We calculated the electron affinity, effective hole mass, ionisation energy and effective electron mass of 6 sheets that contain selenium. The method was PBE, and the program was GPAW. The structures used here come from an earlier relaxation with PBE+D3(BJ).

```
crystal           form  electron affinity (eV)  hole mass (mₑ)  ionisation energy (eV)  electron mass (mₑ)
WSeS          2 layers                     3.4            0.92                    4.47                 0.7
Bi2Te2Se      2 layers                     4.6            0.25                    5.05                 0.1
InSe          2 layers                     4.3            2.21                    5.42                 0.2
HfSeS         2 layers                     5.1            0.21                    5.70                 0.4
Sn3Se4S2      2 layers                     5.1            0.42                    5.77                 0.3
GeSn2Se6  single layer                     5.3            0.33                    5.82                 0.3
```

The ionisation energy is highest for GeSn2Se6 (5.82 eV) and lowest for WSeS (4.47 eV). Crystals with a larger electron affinity mostly have a higher ionisation energy as well. There are exceptions. Among the departures from this tendency is Bi2Te2Se. Its electron affinity of 4.6 eV exceeds the 4.3 eV of InSe, whereas its ionisation energy (5.05 eV) is lower than the 5.42 eV found for InSe.